Calculated band gaps of crystals that contain tin

For this report I calculated the band gaps of 12 crystals that contain tin with HSE06@PBE, using GPAW, and the results are collected in the table. Before these calculations, I had relaxed the crystal structures with PBEsol. The column with the mean atomic mass only depends on the formula, so it is not a calculated result.

\begin{tabular}{lrr}
\hline
crystal & band gap (eV) & mean atomic mass (u) \\
\hline
Sr2HfSnO6 (Fm-3m) & 5.854 & 57 \\
SnF2 (P2\_12\_12\_1) & 4.114 & 52 \\
MgSnO3 (Pnma) & 3.853 & 38 \\
Mg2SnO4 (spinel) & 3.709 & 33 \\
Ge3Sn3N8 (Imm2) & 1.589 & 49 \\
Sn3N4 (Fd-3m) & 1.553 & 59 \\
Si7Sn (I-42m) & 0.978 & 39 \\
SnSeS (Imma) & 0.973 & 77 \\
MgSn3O4 (P2\_1/m) & 0.854 & 56 \\
WSnS5 (C2) & 0.793 & 66 \\
SiSn (wurtzite) & 0.706 & 73 \\
ZnHgSnTe3 (Imm2) & 0.571 & 128 \\
\hline
\end{tabular}

Of all the crystals in the table, Sr2HfSnO6 has the largest band gap (5.854 eV) and ZnHgSnTe3 the smallest (0.571 eV). Crystals with a larger band gap mostly have a lower mean atomic mass, though this is a tendency and not a strict rule. An example that breaks the pattern is Sr2HfSnO6 compared with Si7Sn. Its band gap (5.854 eV) is larger than that of Si7Sn (0.978 eV), and still its mean atomic mass (57 u) is higher than the 39 u of Si7Sn. The 4 crystals that contain oxygen have a mean band gap of 3.567 eV, while the others have a mean of 1.410 eV.